## Density and volume per atom of crystals that contain fluorine

This table holds the density and volume per atom of 17 crystals that contain fluorine. The numbers come from PBE calculations run in VASP 6.6.1. The column with mean atomic mass is not a result of the calculations. It follows directly from the formula.

| crystal | density (g/cm³) | volume per atom (Å³) | mean atomic mass (u) |
|---|---|---|---|
| Li3SF (P6_3/mmc) | 2.0 | 11.98 | 14 |
| NaF (Pmma) | 2.7 | 12.85 | 21 |
| NbAlF3 (cubic perovskite) | 3.8 | 15.64 | 35 |
| MnF (C2/c) | 3.9 | 15.63 | 37 |
| Y3F2 (I4/mmm) | 4.5 | 22.44 | 61 |
| CaTb2F2 (Fmmm) | 4.6 | 28.46 | 79 |
| GaF (CsCl type) | 4.7 | 15.84 | 44 |
| WCl3F (Pm-3m) | 5.1 | 20.25 | 62 |
| TlF3 (ReO3 type) | 5.2 | 20.81 | 65 |
| As2F (I4/mcm) | 5.5 | 17.10 | 56 |
| K2WF (P6_3/mmc) | 6.0 | 19.46 | 70 |
| Nd2Hf2F (P4/mmm) | 8.0 | 27.45 | 133 |
| PbF2 (Pnma) | 8.0 | 16.87 | 82 |
| PtF2 (P4/mmm) | 8.3 | 15.52 | 78 |
| SmIrF (P4/mmm) | 11.4 | 17.56 | 121 |
| IrF (P4/nmm) | 12.8 | 13.74 | 106 |
| IrF (CsCl type) | 13.4 | 13.11 | 106 |

Compare the density and mean atomic mass columns. Mostly, where the density is higher, the mean atomic mass is higher too. Take As2F and CaTb2F2. The density of As2F is higher (5.5 g/cm³ vs. 4.6 g/cm³), but its mean atomic mass is lower (56 u vs. 79 u). This goes against the trend. Why is CaTb2F2 less dense than As2F? Its atoms are heavier, but they take up more room: 28.46 Å³ against 17.10 Å³. Density is mean atomic mass divided by volume per atom. So the larger volume explains it. Likewise, IrF (P4/nmm) does not follow the trend when set against Nd2Hf2F. Its density is higher (12.8 g/cm³ versus 8.0 g/cm³). But its mean atomic mass is lower (106 u versus 133 u). Here the atomic mass does not decide the result. The atoms of Nd2Hf2F are heavier, yet it is the less dense crystal. Each atom has 27.45 Å³ of space, against 13.74 Å³ in IrF (P4/nmm). Since density is mean atomic mass over volume per atom, that is the reason. The mean density is 12.5 g/cm³ for the 3 crystals that contain iridium. It is 5.2 g/cm³ for the remaining crystals. IrF (CsCl type) has the highest density in the table, with 13.4 g/cm³. Li3SF has the lowest density, with 2.0 g/cm³.